Below, 12 point defects in crystals that contain selenium are compared by their gap between filled and empty levels and maximum shift of a host atom, each calculated with r2SCAN+D3(BJ)-ATM as implemented in the unnamed plane-wave code.

| crystal | crystal structure | defect | gap between filled and empty levels (eV) | max. shift of a host atom (Å) |
|---|---|---|---|---|
| BeCd3Se2S2 | Cmm2 | F interstitial, cell of 33 atoms | 0.00 | 2.049 |
| InAgGeSe4 | I-4 | In vacancy, cell of 34 atoms | 0.40 | 1.083 |
| Hf2SeS3 | P3m1 | S interstitial, cell of 25 atoms | 1.03 | 1.042 |
| Zr2TiSe4S2 | P3m1 | F interstitial, cell of 37 atoms | 0.00 | 0.388 |
| ScZrAgSe4 | Imma | Zr vacancy, cell of 27 atoms | 0.00 | 0.240 |
| Sc4SeS5 | – | S vacancy (site 1 of 5), sheet, cell of 29 atoms | 0.20 | 0.209 |
| Hf5Se9S | P3m1 | Cu interstitial, cell of 61 atoms | 0.00 | 0.168 |
| Al4CdP4Se | R3m | P-on-Al antisite (site 1 of 4), cell of 40 atoms | 0.00 | 0.129 |
| Mo2SeS3 | Pm | S vacancy (site 1 of 3), cell of 35 atoms | 0.59 | 0.092 |
| Be4CdSe2S3 | R3m | Se-on-S antisite (site 1 of 3), cell of 40 atoms | 2.60 | 0.086 |
| WMo3Se8 | P-6m2 | Se vacancy (site 4 of 4), cell of 47 atoms | 0.31 | 0.051 |
| KMo3Se3 | P6_3/m | K vacancy, cell of 27 atoms | 0.00 | 0.020 |

The maximum shift of a host atom spans from 0.020 Å for the K vacancy in KMo3Se3 up to 2.049 Å for the F interstitial in BeCd3Se2S2. We find no consistent pattern linking the gap between filled and empty levels to the maximum shift of a host atom in this table. Taken as a group, the 3 crystals that contain molybdenum show a mean maximum shift of a host atom of 0.054 Å. For the remaining crystals the mean is 0.599 Å.